Computed change in volume per atom and distance to the site's neighbours for a set of point defects in crystals that contain sulfur

For each of 12 point defects in crystals that contain sulfur, the table gives the change in volume per atom and distance to the site's neighbours as calculated with MACE-MPA-0+D3(BJ) in MACE.

| crystal | crystal structure | defect | change in volume (%) | mean distance to neighbours (Å) |
|---|---|---|---|---|
| Mo4Se5S3 | Cm | Sb-doped, cell of 24 atoms | 2.94 | 2.6574 |
| Sn4Se5S3 | Cm | 12.5% Bi | 1.08 | 2.8333 |
| Zn5CdSe3S3 | P3m1 | 5% Ga | 0.15 | 2.3896 |
| As2S3 | P2_1/c | Cd-doped, cell of 40 atoms | -0.59 | 2.5699 |
| SnS2 | P6_3mc | P-doped, cell of 24 atoms | -0.79 | 2.5436 |
| MoTeS | P6_3mc | W-doped, cell of 24 atoms | 0.32 | 2.5714 |
| WMoTe2S2 | P3m1 | 25% In | 3.35 | 3.2843 |
| MoS2 | P6_3/mmc | 6.25% As, +2% biaxial strain in the (0001) plane | 0.85 | 2.5453 |
| ZnHgS2 | Cm | Br-doped, cell of 36 atoms | 1.76 | 2.8013 |
| Ti2Sn2SeS7 | P3m1 | Al-doped, cell of 36 atoms | -1.93 | 2.4296 |
| ZrHf3S8 | C2/m | 12.5% Br | 3.70 | 2.7633 |
| Na6S5O | P3 | Li-doped, cell of 36 atoms | -1.72 | 1.9805 |

Crystals with a larger distance to the site's neighbours tend to have a larger change in volume per atom. An exception is Sn4Se5S3 with 12.5% Bi: its distance to the site's neighbours is larger than that of Sb-doped Mo4Se5S3 (2.8333 Å against 2.6574 Å), yet its change in volume per atom is smaller (1.08 % against 2.94 %). For the 3 members that contain tin, the mean change in volume per atom is -0.55 %. For all other members it is 1.20 %. The change in volume per atom ranges from -1.93 % for Al-doped Ti2Sn2SeS7 to 3.70 % for ZrHf3S8 with 12.5% Br.